Table of surface energy, electron affinity, band gap and mean nearest-neighbour distance for films with (001) faces

For 8 films with (001) faces, the surface energy, electron affinity, band gap and mean nearest-neighbour distance were calculated with PBE using the unnamed plane-wave code, and the results are given below.

| crystal | crystal structure | film | surface energy (J/m²) | electron affinity (eV) | band gap (eV) | mean nearest-neighbour distance (Å) |
|---|---|---|---|---|---|---|
| AgReO4(001) | I4_1/a | 14.5 Å | 0.158 | 5.004 | 2.4 | 1.88 |
| In2MoO6(001) | P4_2/mnm | 9.6 Å | 1.033 | 3.420 | 1.4 | 1.97 |
| HfO2(001) | P2_1/c | 13.2 Å | 1.381 | 3.232 | 3.8 | 2.03 |
| CdAs(001) | Pbca | 4.1 Å | 0.343 | 3.491 | 1.1 | 2.56 |
| KSbSe2(001) | P2/c | 6.3 Å | 0.106 | 3.758 | 1.1 | 2.74 |
| CaBr2(001) | rutile | 8.8 Å | 0.272 | 2.401 | 4.3 | 2.81 |
| RbF(001) | rock salt | 8.6 Å | 0.147 | 0.875 | 4.8 | 2.84 |
| MgTe(001) | rock salt | 11.9 Å | 0.206 | 4.281 | 0.8 | 2.88 |

Of all entries, AgReO4(001) has the largest electron affinity, 5.004 eV, and RbF(001) the smallest, 0.875 eV. Where the band gap is larger, the electron affinity is usually smaller. AgReO4(001) has a larger band gap than CdAs(001) (2.4 eV against 1.1 eV), yet its electron affinity is larger: 5.004 eV against 3.491 eV.